Here are 15 crystals that contain selenium, with their mean nearest-neighbour distance and density as calculated with HSE06 using the unnamed code. The mean atomic mass is not a result of the calculations. It follows directly from the chemical formula.

```
crystal      structure  mean atomic mass (u)  mean nearest-neighbour distance (Å)  density (g/cm³)
SiSeS           P4/mbm                 46.37                                2.424             3.99
ZnAlAsSe           R3m                 61.56                                2.442             4.44
ZnBeSe2            R3m                 58.08                                2.289             4.81
LiAgB2Se4          I-4                 56.54                                2.207             5.11
Zn3CdSe4            Cm                 78.05                                2.491             5.27
ZnCd4Te4Se         R3m                110.44                                2.733             5.60
InCuSe2          I-42d                 84.08                                2.492             5.61
ZnCd2HgSe4          Cm                100.83                                2.568             6.07
CdSe            P6_222                 95.69                                2.686             6.19
Ga3AuAs2Se2      P-4m2                 89.24                                2.474             6.22
Sn5PbSe6          C2/m                106.21                                2.987             6.44
SrAgBiSe3       P2_1/m                106.90                                2.843             6.44
InCuSe2           R-3m                 84.08                                2.716             6.83
ZnAu2SnSe3S         Cm                105.88                                2.449             6.94
InAgSe2           R-3m                 95.16                                2.802             6.96
```

Sn5PbSe6 tops the list for mean nearest-neighbour distance with 2.987 Å, while LiAgB2Se4 comes last with 2.207 Å. By and large, the larger the mean nearest-neighbour distance, the higher the mean atomic mass. Not every pair fits. With a mean nearest-neighbour distance of 2.716 Å, InCuSe2 (R-3m) is ahead of ZnAu2SnSe3S at 2.449 Å, but its mean atomic mass of 84.08 u is lower than the 105.88 u of ZnAu2SnSe3S. Take SiSeS and ZnAu2SnSe3S. Their mean nearest-neighbour distances almost coincide at 2.424 Å and 2.449 Å, but their mean atomic masses, 46.37 u and 105.88 u, are clearly apart. Calculations of this kind cannot tell whether all of these crystals can actually be made, and some of them exist only on paper.